### Crystals that contain nickel: maximum atomic spin moments

Listed below are 12 crystals that contain nickel with their maximum atomic spin moments. These are calculated values, obtained with PBE in CP2K. All structures had first been relaxed with LDA, and the calculations were made on those. The mean atomic mass in the table is not a result of the calculations. It follows directly from the formula.

```
crystal    structure  mean atomic mass (u)  max. spin moment of an atom (μB)
Fe5Ni2Pt3       P2/m                  98.2                              2.82
LuFeNiB2C      I-4m2                  53.9                              1.11
Fe3Ni4Pt      I4/mmm                  74.7                              2.96
Fe7Ni           C2/m                  56.2                              2.27
FeNiB2          Amm2                  34.0                              1.08
Fe3Ni3Pt2       P4mm                  91.7                              2.94
TiFeNiRe        P4mm                  87.2                              1.89
Mn4Ni3Pd       Im-3m                  62.8                              3.82
MnZn2Ni       P4/mmm                  61.1                              3.15
FeCoNi2           Cm                  58.0                              2.69
TiAlNi          Amm2                  44.5                              0.72
NiCl2         rutile                  43.2                              1.27
```

Of the crystals in the table, Mn4Ni3Pd has the largest maximum atomic spin moment, at 3.82 μB, and TiAlNi has the smallest maximum atomic spin moment, at 0.72 μB. Crystals with a larger maximum atomic spin moment tend, on the whole, to have a higher mean atomic mass as well. For Mn4Ni3Pd and Fe5Ni2Pt3 the tendency is reversed. The maximum atomic spin moment is 3.82 μB for Mn4Ni3Pd and 2.82 μB for Fe5Ni2Pt3, while the mean atomic mass is 62.8 u and 98.2 u, so that the mean atomic mass of Mn4Ni3Pd is lower despite its larger maximum atomic spin moment. The 3 crystals that contain platinum have a mean maximum atomic spin moment of 2.91 μB, the others one of 2.00 μB.